Band gaps in crystals that contain oxygen

This table covers 7 crystals that contain oxygen. It gives their band gaps, calculated with LAK. The program was VASP. The atomic positions and cells were relaxed with PBE before this step. Unlike the other columns, the mean atomic mass follows from the formula.

```
crystal     structure  mean atomic mass (u)  band gap (eV)
NbRuMo2O10       P4mm                  39.0            0.0
KNbO3             R3m                  36.0            3.0
Hf3TiO8          Pmm2                  59.3            3.1
YNbO4            Cmmm                  41.0            2.8
Ba2CaTi3O9       Amm2                  40.2            2.8
ScIn3O6            Cm                  48.5            2.3
KScTaBiO6        P4mm                  57.0            2.2
```

In this table the band gap and the mean atomic mass show no clear relation. Of all entries, Hf3TiO8 has the largest band gap: 3.1 eV. At the other end is NbRuMo2O10, with 0.0 eV.